Point defects in crystals that contain rhodium: calculated density of states near the Fermi level and maximum shift of a host atom

For 14 point defects in crystals that contain rhodium, the density of states near the Fermi level and maximum shift of a host atom were calculated with PBEsol in Quantum ESPRESSO. The values are collected in the following table.

| crystal | crystal structure | defect | DOS within 0.4 eV of the Fermi level (states/eV per atom) | max. shift of a host atom (Å) |
|---|---|---|---|---|
| Rh | fcc | H interstitial, cell of 28 atoms | 1.302 | 0.038 |
| BaRh2 | cubic Laves | C interstitial, cell of 25 atoms | 1.228 | 0.209 |
| YRh2 | cubic Laves | Rh-on-Y antisite, cell of 24 atoms | 0.892 | 0.241 |
| Al4RhRu3 | Im-3m | Al vacancy, cell of 31 atoms | 0.740 | 0.069 |
| PtRhO4 | Cmmm | Rh vacancy, cell of 23 atoms | 0.657 | 0.066 |
| BaRh2As2 | I4/mmm | Ba vacancy, cell of 24 atoms | 0.556 | 0.168 |
| Rh3Pb2Se2 | R-3m | Se vacancy, cell of 27 atoms | 0.541 | 0.162 |
| CuRh2N2Cl2 | R3m | Rh-on-Cu antisite (3-fold site), cell of 28 atoms | 0.467 | 0.246 |
| LaRh3B2 | P6/mmm | La vacancy, cell of 35 atoms | 0.412 | 0.459 |
| NiRhAs | P4/nmm | As-on-Rh antisite, cell of 24 atoms | 0.401 | 0.157 |
| Rh2As | antifluorite | Rh interstitial, cell of 25 atoms | 0.400 | 0.056 |
| LiHf2InRh4 | R-3m | Rh vacancy (next to 4 Hf, 1 In, 3 Li and 6 Rh), cell of 31 atoms | 0.390 | 0.125 |
| Al2CuRh | Pmm2 | Rh-on-Al antisite (next to 6 Cu and 2 Rh), cell of 24 atoms | 0.358 | 0.216 |
| LiAl2Rh | I4/mmm | Rh vacancy, +2% biaxial strain in the (001) plane, cell of 31 atoms | 0.358 | 0.061 |

No clear trend connects the maximum shift of a host atom with the density of states near the Fermi level among these crystals.